The workflow computed formation energy, effective electron mass, volume per atom and effective hole mass for 9 crystals that contain oxygen. It used r2SCAN as the method and VASP as the program. The results are collected in the following table.

| crystal | structure | formation energy (eV/atom) | electron mass (mₑ) | volume per atom (Å³) | hole mass (mₑ) |
|---|---|---|---|---|---|
| BaTiO3 | cubic perovskite | -3.45 | 0.64 | 12.78 | 1.19 |
| Al2AgAuO4 | P-6m2 | -2.18 | 0.56 | 11.06 | 0.48 |
| Mg6CdO7 | I4/mmm | -2.71 | 0.46 | 10.00 | 0.63 |
| SnCO4 | P321 | -0.80 | 0.38 | 14.52 | 0.69 |
| MgGe3O7 | C2 | -2.04 | 0.32 | 11.10 | 3.94 |
| CaCdSn2O6 | R3 | -2.10 | 0.28 | 13.30 | 2.20 |
| MgZn4CdO6 | Cmmm | -1.69 | 0.21 | 10.38 | 0.69 |
| Zn3GaInO6 | R3m | -1.64 | 0.18 | 12.18 | 0.85 |
| Zn3CdO4 | Pm | -1.51 | 0.14 | 12.92 | 0.44 |

In this table, a higher formation energy tends to go with a smaller effective electron mass. The tendency has exceptions. SnCO4 and MgZn4CdO6 are an example of an exception. Although the formation energy of SnCO4 is higher, at -0.80 eV/atom against -1.69 eV/atom, its effective electron mass is larger, at 0.38 mₑ against 0.21 mₑ. Consider the 3 crystals that contain zinc. Their effective electron mass averages 0.18 mₑ. The remaining crystals average 0.44 mₑ.